### Computed defect formation energy and density of states near the Fermi level for aluminium vacancies

We calculated the defect formation energy and density of states near the Fermi level of 10 aluminium vacancies using PBEsol as implemented in VASP, and the results are collected in the following table.

<table>
<tr><th>crystal</th><th>crystal structure</th><th>defect</th><th>defect formation energy (eV)</th><th>DOS within 0.4 eV of the Fermi level (states/eV per atom)</th></tr>
<tr><td>AlFe3</td><td>Cu3Au type</td><td>Al vacancy, cell of 31 atoms</td><td>2.61</td><td>0.79</td></tr>
<tr><td>TiAl2</td><td>Cmmm</td><td>Al vacancy (site 3 of 3), cell of 35 atoms</td><td>1.91</td><td>0.56</td></tr>
<tr><td>TiAl4Cu</td><td>Cmmm</td><td>Al vacancy (site 3 of 5), cell of 23 atoms</td><td>0.78</td><td>0.44</td></tr>
<tr><td>Al7Ga</td><td>Cmmm</td><td>Al vacancy (next to 11 Al and 1 Ga), cell of 31 atoms</td><td>0.77</td><td>0.41</td></tr>
<tr><td>Al3Ni</td><td>Cmmm</td><td>Al vacancy (next to 8 Al and 4 Ni), cell of 47 atoms</td><td>0.39</td><td>0.40</td></tr>
<tr><td>Al7Cu</td><td>P2/m</td><td>Al vacancy (site 4 of 5), cell of 31 atoms</td><td>0.68</td><td>0.38</td></tr>
<tr><td>TiAl6W</td><td>Cmmm</td><td>Al vacancy (site 3 of 3), cell of 31 atoms</td><td>1.69</td><td>0.36</td></tr>
<tr><td>Al2Cu</td><td>Cmcm</td><td>Al vacancy (next to 8 Al and 4 Cu), cell of 35 atoms</td><td>0.53</td><td>0.34</td></tr>
<tr><td>ZrAl3</td><td>I4/mmm</td><td>Al vacancy (site 2 of 3), cell of 39 atoms</td><td>2.46</td><td>0.32</td></tr>
<tr><td>Ta2NbAl12W</td><td>Pmmm</td><td>Al vacancy (site 5 of 6), cell of 31 atoms</td><td>1.58</td><td>0.24</td></tr>
</table>

- Within this table, the defect formation energy and the density of states near the Fermi level show no clear relation to each other.
- Averaged over the 3 crystals that contain copper, the defect formation energy is 0.66 eV, compared with 1.63 eV for the others.
- Of all entries, the Al vacancy in AlFe3 shows the highest defect formation energy, 2.61 eV, and the Al vacancy in Al3Ni the lowest, 0.39 eV.

Defect energies are for neutral defects and for atoms exchanged with the pure elements.